We calculate the band gaps of 6 crystals of space group P3m1 with LDA in Quantum ESPRESSO and collect the values in the table below. The structures come from a prior relaxation with r2SCAN+D3(BJ). The mean atomic mass is not a result of the calculations but follows from the formula.

| crystal | band gap (eV) | mean atomic mass (u) |
|---|---|---|
| AlB5PN5 | 0.0 | 15 |
| TaMo3Se3S5 | 0.0 | 72 |
| In2SeS | 0.4 | 85 |
| HfSnSe2S2 | 0.6 | 87 |
| Ga2SeS | 1.0 | 63 |
| Al2SeS | 1.1 | 41 |

The mean atomic mass and the band gap show no clear relation in this table.